For 12 crystals that contain molybdenum, the Young's modulus, maximum zone-centre phonon frequency without LO shift and mean nearest-neighbour distance were calculated with PET-OMat-S using UPET, and the values are given below.

```
crystal       structure  Young's modulus (GPa)  max. phonon at Γ, no LO shift (cm⁻¹)  mean nearest-neighbour distance (Å)
Ta2NbWMo2          Cmm2                    173                                   218                                 2.78
NbMo2            P4/mmm                    217                                   252                                 2.77
TiV3Mo8           P-4m2                    135                                   361                                 2.73
Al5RhMo2         P4/mmm                    174                                   356                                 2.70
TaCoRuMo           Pmmm                    195                                   233                                 2.70
MnAlMo             I4mm                    262                                   362                                 2.53
Mn2MoSi         Heusler                    277                                   320                                 2.50
Al6CoCuMo          I4mm                     89                                   339                                 2.48
NiMoSi     half-Heusler                     59                                   277                                 2.42
WMoN2              Pmma                    548                                   603                                 2.18
CrW2MoN4           P3m1                    450                                   610                                 2.14
WMoTeO9            P2/m                    257                                   908                                 1.92
```

A tendency is seen for the mean nearest-neighbour distance to fall as the maximum zone-centre phonon frequency without LO shift rises: a higher maximum zone-centre phonon frequency without LO shift mostly goes with a smaller mean nearest-neighbour distance. One exception is given by TiV3Mo8, whose maximum zone-centre phonon frequency without LO shift (361 cm⁻¹) is higher than that of NiMoSi (277 cm⁻¹) while its mean nearest-neighbour distance (2.73 Å) is larger than that of NiMoSi (2.42 Å). Al5RhMo2 and Mn2MoSi also depart from the tendency. Although a higher maximum zone-centre phonon frequency without LO shift is obtained for Al5RhMo2 (356 cm⁻¹, compared with 320 cm⁻¹ for Mn2MoSi), its mean nearest-neighbour distance of 2.70 Å is larger than the 2.50 Å found for Mn2MoSi. The lowest maximum zone-centre phonon frequency without LO shift was calculated for Ta2NbWMo2 and the highest for WMoTeO9, with values of 218 cm⁻¹ and 908 cm⁻¹ respectively.